# Substitution energy and distance to the site's neighbours computed for a set of point defects in crystals that contain arsenic

Each of the 11 point defects in crystals that contain arsenic in the table was calculated with SevenNet-0 in SevenNet, and the table gives the resulting substitution energy and distance to the site's neighbours.

```
crystal      crystal structure                                                               defect  substitution energy (eV)  mean distance to neighbours (Å)
MgCuAs                  P4/nmm                                           Pt-doped, cell of 24 atoms                      -0.5                           2.7784
In2SbAs                    R3m                                           Zn-doped, cell of 28 atoms                       0.0                           2.6073
FeAsS                   P2_1/c                                           Se-doped, cell of 36 atoms                       0.2                           2.4155
Al2Ga2Sb3As                R3m                                           Cd-doped, cell of 32 atoms                       0.2                           2.7828
TaAs                    I4_1md                                           Ge-doped, cell of 36 atoms                       0.3                           2.6355
AlIn2Sb2As                P3m1                                           Sn-doped, cell of 24 atoms                       0.3                           2.8892
In3AsP2                  I-4m2                                           Sb-doped, cell of 30 atoms                       0.5                           2.7964
GaIn2As3                  P3m1                                           Pb-doped, cell of 36 atoms                       0.7                           2.8514
AlGa2As3                 I-4m2  Ge-doped, −1.2% biaxial strain in the (001) plane, cell of 30 atoms                       0.8                           2.4960
Ga2InAs2P                 P3m1                                           Pb-doped, cell of 24 atoms                       1.0                           2.7155
Al4SbAsP2                   Pm                                           Ge-doped, cell of 32 atoms                       1.0                           2.4605
```

The distance to the site's neighbours and the substitution energy vary largely independently of one another across the table. Separating the table into crystals that contain phosphorus and those that do not gives mean substitution energies of 0.8 eV for the 3 in the first group and 0.2 eV for the rest. Pt-doped MgCuAs and Cd-doped Al2Ga2Sb3As have nearly the same distance to the site's neighbours (2.7784 Å and 2.7828 Å), yet their substitution energies differ clearly: -0.5 eV and 0.2 eV.